### Mean nearest-neighbour distance, elastic constant C13 and bulk modulus of crystals that contain cobalt

The table below lists the mean nearest-neighbour distance, elastic constant C13 and bulk modulus of 13 crystals that contain cobalt, as calculated with r2SCAN in the unnamed plane-wave code.

\begin{tabular}{lrrr}
\hline
crystal & mean nearest-neighbour distance (Å) & C13 (GPa) & bulk modulus (GPa) \\
\hline
NbCo6W (P-6m2) & 2.46 & 166.87 & 285 \\
Co3IrSi4 (R3) & 2.32 & 173.10 & 249 \\
Co7Ni2 (P-31m) & 2.46 & 113.36 & 218 \\
Ti3Co4Rh (R-3m) & 2.39 & 134.18 & 211 \\
Ti3Co4Cu (R-3m) & 2.45 & 134.63 & 202 \\
Al5Co4Pt (P4/mmm) & 2.47 & 146.28 & 200 \\
CoRuSi4 (P4/mmm) & 2.32 & 178.56 & 195 \\
Al3CoNiRu (P4mm) & 2.50 & 123.86 & 194 \\
CoSn (P6/mmm) & 2.59 & 69.10 & 144 \\
Al3CoAg (P3m1) & 2.47 & 67.62 & 126 \\
CaCoNiSi2 (I-4m2) & 2.43 & 84.62 & 116 \\
CoPtCl6 (R-3) & 2.36 & 32.67 & 42 \\
CoPtBr6 (R-3) & 2.52 & 28.78 & 36 \\
\hline
\end{tabular}

The bulk modulus and the elastic constant C13 tend to increase together: where the bulk modulus is higher, the elastic constant C13 is mostly higher too. An exception is Co7Ni2 compared with CoRuSi4: its bulk modulus is higher, 218 GPa against 195 GPa, yet its elastic constant C13, 113.36 GPa, is lower than the 178.56 GPa of CoRuSi4.